## Table of films with (11-20) faces that contain arsenic with electron affinity and ionisation energy

I computed electron affinity and ionisation energy for 7 films with (11-20) faces that contain arsenic with PBE, using GPAW 26.7.0. The results are in the table.

| crystal | crystal structure | film | electron affinity (eV) | ionisation energy (eV) |
|---|---|---|---|---|
| Ga2AsP(11-20) | R3m | 5.9 Å | 4.8 | 5.2 |
| Al3As2P(11-20) | P3m1 | 6.0 Å | 5.1 | 5.4 |
| Li2Zn2AsP(11-20) | R3m | 4.1 Å | 2.6 | 4.1 |
| LuYBiAs(11-20) | R3m | 4.2 Å | 3.7 | 4.4 |
| ZnSnAs2(11-20) | P3m1 | 6.3 Å | 5.0 | 5.1 |
| AlBAs2(11-20) | R3m | 9.2 Å | 4.5 | 4.9 |
| HgAs2O6(11-20) | P-31m | 7.4 Å | 5.1 | 7.1 |

- Crystals with a larger electron affinity mostly have a higher ionisation energy too.
- ZnSnAs2(11-20) and Ga2AsP(11-20) go against this. ZnSnAs2(11-20) has the larger electron affinity (5.0 eV against 4.8 eV), yet its ionisation energy is lower: 5.1 eV against 5.2 eV.
- Of all entries, HgAs2O6(11-20) has the highest ionisation energy (7.1 eV) and Li2Zn2AsP(11-20) the lowest (4.1 eV).